Results for crystals of space group I4/mmm: densities of states near the Fermi level

For 7 crystals of space group I4/mmm, we calculated densities of states near the Fermi level with r2SCAN as implemented in the unnamed code, and the results are collected below. The geometries come from an earlier relaxation with PBEsol. The mean atomic mass in the table is not a calculated result: it follows directly from the chemical formula.

| crystal | mean atomic mass (u) | DOS within 0.2 eV of the Fermi level (states/eV per atom) |
|---|---|---|
| BaFe2As2 | 79.77 | 0.59 |
| Ni2Si2Ge | 49.24 | 0.44 |
| Rb2AgPdF6 | 49.92 | 0.36 |
| Pd2Si2Ge | 68.33 | 0.31 |
| NiIr2Si6 | 67.96 | 0.25 |
| ZrAl3 | 43.04 | 0.25 |
| Pt2Si2Ge | 103.79 | 0.24 |

Sorting the table by density of states near the Fermi level does not bring the mean atomic mass into any clear order.